### A data brief on crystals that contain oxygen: Poisson's ratio, elastic constant C44 and elastic constant C33

We calculated the Poisson's ratio, elastic constant C44 and elastic constant C33 of 8 crystals that contain oxygen with rigid-ion Morse, using LAMMPS 22 Jul 2025. The results are summarized in the table.

```
crystal     structure  Poisson's ratio  C44 (GPa)  C33 (GPa)
BaSr2Ti3O9      P-3m1             0.27      80.09      334.9
TiO2           rutile             0.26     134.83      456.6
Sr2CaTi2O7       I4mm             0.29      65.20      225.2
Mg2TiSnO6          R3             0.30      54.84      241.3
BaSi3GeO9       P-6c2             0.29      43.99      259.9
SiO2              R32             0.34      44.64      243.6
Mg3ZnSi2O8      P-3m1             0.32      68.18      332.2
Mg4Zn3NiO8       P3m1             0.38      40.82      141.5
```

Of all entries, Mg4Zn3NiO8 shows the lowest elastic constant C44, 40.82 GPa, while TiO2 shows the highest, 134.83 GPa. In most cases, a crystal whose elastic constant C44 is higher also has a higher elastic constant C33. The trend does not hold for Sr2CaTi2O7 and BaSi3GeO9. Although Sr2CaTi2O7 has a higher elastic constant C44 (65.20 GPa versus 43.99 GPa), its elastic constant C33 is lower, at 225.2 GPa compared with 259.9 GPa. Taking only the 4 crystals that contain titanium, the elastic constant C44 averages 83.74 GPa. The remaining crystals average 49.41 GPa.